### The effective electron mass and density of crystals that contain lithium as calculated

Calculations with AM05 in SIESTA supply the effective electron mass and density of 10 crystals that contain lithium, and the table collects the results. Mean atomic mass is included for comparison, but it comes from the formula and not from the calculations.

```
crystal,electron mass (mₑ),mean atomic mass (u),density (g/cm³)
LiInTeSe (I2_12_12_1),0.21,82.1,4.6
Li3N (P6/mmm),0.28,8.7,1.3
Li3Hg2SbO6 (C2/m),0.28,53.3,7.5
Li2Se (Pn-3m),0.35,31.0,1.8
Li8SeS3 (Pm-3m),0.36,19.2,2.0
LiBS2 (R3m),0.45,20.5,2.3
CsLi2CuO2 (I4/mmm),0.52,40.4,4.6
Li2TaSbO6 (R-3),0.64,41.3,6.4
KLi2CuO2 (I4mm),0.85,24.8,3.1
Li2ScRhO4 (P-3m1),1.04,28.2,3.9
```

No clear trend emerges when the mean atomic mass is set against the effective electron mass for the crystals listed here.